The mean nearest-neighbour distance and density of 14 crystals of three elements were determined by PET-OMat-S calculations in UPET 0.3.1 and are presented below. The mean atomic mass is not a computed quantity but follows directly from the chemical formula.

| crystal | structure | mean nearest-neighbour distance (Å) | mean atomic mass (u) | density (g/cm³) |
|---|---|---|---|---|
| AlFe2O4 | spinel | 1.89 | 28.95 | 4.63 |
| SrCoO3 | cubic perovskite | 2.09 | 38.91 | 5.61 |
| SrMnO3 | P6_3/mmc | 2.09 | 38.11 | 4.87 |
| Zr4HfN5 | I4/mmm | 2.28 | 61.34 | 8.46 |
| CuRh2S4 | spinel | 2.32 | 56.80 | 5.51 |
| La3Ru8B6 | Fmmm | 2.33 | 75.89 | 8.90 |
| Al4BAs5 | R3m | 2.36 | 49.33 | 3.78 |
| Co2Pd4Si3 | Amm2 | 2.36 | 69.76 | 8.71 |
| Ti4Si7Ge | C2 | 2.54 | 38.39 | 4.43 |
| InFe2Co | P4/mmm | 2.63 | 71.36 | 8.68 |
| TiNbGe2 | Pmmm | 2.65 | 71.51 | 7.12 |
| InPtSn | Pmmn | 2.80 | 142.87 | 10.38 |
| NaSn2As2 | R-3m | 2.80 | 82.05 | 5.07 |
| TiGa2Ag | P4/mmm | 2.82 | 73.80 | 7.49 |

Of all entries, InPtSn shows the highest density, 10.38 g/cm³, whereas the density of Al4BAs5, 3.78 g/cm³, is the lowest. A higher density is, for the most part, accompanied by a higher mean atomic mass. This tendency is not without exceptions. Although Zr4HfN5 has the higher density (8.46 g/cm³ against 5.07 g/cm³ for NaSn2As2), its mean atomic mass of 61.34 u is lower than that of NaSn2As2, 82.05 u. Density depends on both mean atomic mass and volume per atom. In the case of NaSn2As2 and Zr4HfN5, the heavier atoms of NaSn2As2 are more than offset by its volume per atom of 26.881 Å³, compared with 12.037 Å³ for Zr4HfN5, so that NaSn2As2 is the less dense of the two.